This table holds volume per atom and density for 10 crystals that contain aluminium. The values come from BLYP+D4 calculations in VASP. The mean atomic mass is not a calculated result but follows from the formula.

```
crystal             mean atomic mass (u)  volume per atom (Å³)  density (g/cm³)
AlN (rock salt)                     20.5                  8.13             4.19
ScAl3 (Cu3Au type)                  31.5                 16.64             3.14
AlFe (CsCl type)                    41.4                 11.48             5.99
AlNi (CsCl type)                    42.8                 11.63             6.12
YbAl3 (Cu3Au type)                  63.5                 18.42             5.72
Al2O3 (P-3m1)                       20.4                 11.21             3.02
AlHg (zinc blende)                 113.8                 28.37             6.66
Al2O3 (P-6m2)                       20.4                 10.12             3.35
AlRu (CsCl type)                    64.0                 13.30             7.99
AlSn (WC type)                      72.8                 25.03             4.83
```

The volume per atom ranges from 8.13 Å³ for AlN to 28.37 Å³ for AlHg. The volume per atom tends to be larger where the mean atomic mass is higher. AlNi runs against this: its mean atomic mass is higher than that of ScAl3 (42.8 u against 31.5 u), but its volume per atom is smaller (11.63 Å³ against 16.64 Å³).